For 10 crystals of space group Cm, the band gaps were computed with PBE using SIESTA, and the results are given in the table. Structural relaxation preceded the calculations and was carried out with PBEsol. Unlike the other columns, the mean atomic mass is derived from the formula rather than from the calculations.

```
crystal      mean atomic mass (u)  band gap (eV)
Ga6SbAsP4                      62            0.9
ScBN2                          21            0.2
TaNb5AsP5                      73            0.0
Sr4MgTi3O10                    38            0.0
Al6SbAsP4                      40            1.1
Si2Sn                          58            0.3
Ta4Nb2N3                      106            0.0
HfSiGeN4                       48            1.8
Si7C                           26            0.0
In6SbAsP4                      84            0.2
```

The mean atomic mass and the band gap of these crystals show no evident connection. In the series Al6SbAsP4 1.1 eV, Ga6SbAsP4 0.9 eV, In6SbAsP4 0.2 eV, where one element is replaced by the next one down in the same group, the band gap falls at each step.